Calculated lattice parameter c and product of resistivity and mean free path of crystals of space group R3m that contain nitrogen

I have now computed lattice parameter c and product of resistivity and mean free path for 11 crystals of space group R3m that contain nitrogen with PBEsol, running Quantum ESPRESSO, and the results are collected in the following table. The mean atomic mass in the table is not a calculated result. It follows directly from the formula of each crystal.

| crystal | c (Å) | mean atomic mass (u) | resistivity × mean free path (×10⁻¹⁶ Ω m²) |
|---|---|---|---|
| InBSbN | 18.087 | 65.3 | 50.539 |
| GaInSbN | 19.758 | 80.1 | 34.175 |
| AlInSbN | 19.727 | 69.4 | 33.266 |
| Ti2InN | 20.970 | 56.1 | 16.852 |
| Ti2AlN | 20.425 | 34.2 | 14.327 |
| ZrTiN2 | 16.421 | 41.8 | 13.209 |
| HfSiCN | 15.392 | 58.1 | 11.164 |
| ZrHfCN | 15.897 | 73.9 | 10.376 |
| TiNbN2 | 16.291 | 42.2 | 9.862 |
| HfTiCN | 15.245 | 63.1 | 9.535 |
| NbVCN | 14.747 | 42.5 | 9.263 |

On the whole, a larger product of resistivity and mean free path is mostly found in the crystals whose lattice parameter c is larger. I note an exception in Ti2InN compared with InBSbN: its lattice parameter c is larger (20.970 Å versus 18.087 Å), while its product of resistivity and mean free path is smaller (16.852 ×10⁻¹⁶ Ω m² versus 50.539 ×10⁻¹⁶ Ω m²).